**Calculated density, estimated Vickers hardness and lattice parameter a for crystals of space group Pm**

Here are the density, estimated Vickers hardness and lattice parameter a I got for 18 crystals of space group Pm. All values were calculated in tblite with GFN1-xTB.

```
crystal      density (g/cm³)  estimated Vickers hardness (GPa)  a (Å)
Ge8Sn3C                5.738                               3.0   7.20
In4AsP3                4.831                               3.4   6.99
Al2Ga2SbAs3            4.702                               3.8   5.78
AlGa5SbAs5             4.940                               4.0   7.11
Ga2In2AsN3             5.949                               4.2   5.91
AlGa5As5P              4.619                               4.4   7.00
Al6As5P                3.638                               4.4   6.82
AlGa5As5N              4.926                               4.5   6.80
Al4As3P                3.507                               4.6   6.46
AlGa2In3P6             4.035                               4.6   7.06
Al4AsP2N               2.799                               4.7   6.51
Al8GaInP10             2.667                               4.8   6.87
AlGa2InAsP3            4.048                               4.8   6.95
AlGa3In2P6             3.879                               5.0   6.98
Al2Ga3InP6             3.462                               5.4   5.63
Al3BAs2P2              3.325                               5.6   5.35
Al7GaP8                2.436                               5.6   6.46
Si5SnN8                3.807                              11.1   7.83
```

The density and the estimated Vickers hardness tended to move in opposite directions: where the density was higher, the estimated Vickers hardness was mostly lower. Si5SnN8 and Al8GaInP10 did not fit this. The density of Si5SnN8 was higher (3.807 g/cm³ against 2.667 g/cm³), but its estimated Vickers hardness was higher, 11.1 GPa against 4.8 GPa. I split the table into the 4 crystals that contain nitrogen and the remainder. The mean estimated Vickers hardness was 6.1 GPa for the first group and 4.5 GPa for the second. With almost equal density, 3.879 g/cm³ for AlGa3In2P6 and 3.807 g/cm³ for Si5SnN8, the two still differed clearly in estimated Vickers hardness, 5.0 GPa against 11.1 GPa. Of all the crystals in the table, Si5SnN8 came out with the highest estimated Vickers hardness, 11.1 GPa, while Ge8Sn3C came out with the lowest estimated Vickers hardness, 3.0 GPa.